Minimum direct gap, ionisation energy and electron affinity of films that contain silicon: calculated values

This table contains 12 films that contain silicon. Their minimum direct gap, ionisation energy and electron affinity were computed in CP2K with PBEsol. All calculations were performed on structures previously relaxed with r2SCAN.

```
crystal	crystal structure	film	minimum direct gap (eV)	ionisation energy (eV)	electron affinity (eV)
SiGeO4(001)	P-42_1m	5.6 Å	3.108	8.229	5.338
Ge2SiN4(010)	P2_1/m	6.0 Å	1.385	6.192	4.808
SiSn(0001)	P-6m2	7.0 Å, H-capped	0.473	4.478	4.005
SiO2(001)	C2/c	3.4 Å	4.867	8.427	3.650
Si5Sn(11-20)	P3m1	8.0 Å, H-capped	1.158	4.645	3.487
HfSi2C3(110)	Cmc2_1	14.9 Å	0.405	3.728	3.323
SiGe2(001)	C2/c	12.9 Å, H-capped	0.783	4.054	3.271
Si3Ge2(001)	C2/m	5.4 Å, H-capped	2.177	5.287	3.115
Si3Sn(11-20)	P3m1	6.0 Å, H-capped	2.469	5.111	3.000
HfSiC2(11-20)	R3m	9.9 Å	0.944	3.753	2.952
ZnSi2SnO6(001)	C2/c	5.1 Å	4.035	6.813	2.821
CuSi2N3(110)	Cmc2_1	14.2 Å	2.002	4.580	2.578
```

The smallest minimum direct gap was calculated for HfSi2C3(110) and the largest for SiO2(001), with values of 0.405 eV and 4.867 eV respectively. A tendency is seen for the minimum direct gap to rise with the ionisation energy: a higher ionisation energy mostly goes with a larger minimum direct gap.

Against the trend, a higher ionisation energy is found for Ge2SiN4(010) than for Si3Sn(11-20) (6.192 eV and 5.111 eV), whereas the minimum direct gap of Ge2SiN4(010) is smaller: 1.385 eV, compared with 2.469 eV. A mean minimum direct gap of 4.003 eV is found for the 3 crystals that contain oxygen, compared with 1.311 eV for the rest.